**Calculated values of band gaps for crystals of space group R3m**

This table holds calculated values, not measured ones: the band gaps of 7 crystals of space group R3m, obtained with PBE in GPAW. The geometries were fixed in advance by a relaxation with r2SCAN, and these calculations used them as they were. I did not calculate the mean atomic mass. It comes directly from the chemical formula.

\begin{tabular}{lrr}
\hline
crystal & mean atomic mass (u) & band gap (eV) \\
\hline
InAgAu & 139.9 & 0.00 \\
Tl3AsSe3 & 132.1 & 0.73 \\
GaAlSb2 & 85.1 & 0.34 \\
ZrHfCN & 73.9 & 0.00 \\
KBrO3 & 33.4 & 3.70 \\
NaBrO3 & 30.2 & 3.52 \\
LiBrO3 & 27.0 & 3.82 \\
\hline
\end{tabular}

Going down a group does not change the band gap in one direction here: LiBrO3 3.82 eV, NaBrO3 3.52 eV, KBrO3 3.70 eV. On the whole, the band gap is smaller where the mean atomic mass is higher, though not in every case. Compare Tl3AsSe3 with ZrHfCN. Although Tl3AsSe3 has the higher mean atomic mass, 132.1 u against 73.9 u, its band gap of 0.73 eV is larger than that of ZrHfCN, 0.00 eV.